The following table lists 10 crystals that contain palladium together with their formation energy and mean nearest-neighbour distance, values that were obtained from r2SCAN calculations carried out in VASP 6.6.1.

| crystal | structure | formation energy (eV/atom) | mean nearest-neighbour distance (Å) |
|---|---|---|---|
| PdSb4 | Ccce | -0.007 | 2.768 |
| Ag3Pd | P-6m2 | -0.033 | 2.841 |
| Co2NiPdSi8 | C2/m | -0.363 | 2.301 |
| Pd2Si | Pnnm | -0.411 | 2.432 |
| Ni2PdPtSi3Ge | Pm | -0.487 | 2.336 |
| Pd4Pt2Ge3 | Amm2 | -0.512 | 2.516 |
| Al3Pd4Ge | R3 | -0.785 | 2.561 |
| YPd3Ge | P4mm | -0.794 | 2.520 |
| ThPd3 | P6_3/mmc | -0.960 | 2.892 |
| SrPdS2O | Cmcm | -1.152 | 2.239 |

Within this set, PdSb4 has the highest formation energy, at -0.007 eV/atom, whereas SrPdS2O has the lowest formation energy, at -1.152 eV/atom. The mean nearest-neighbour distance offers little guidance as to the formation energy here, since the two show no clear connection across the table.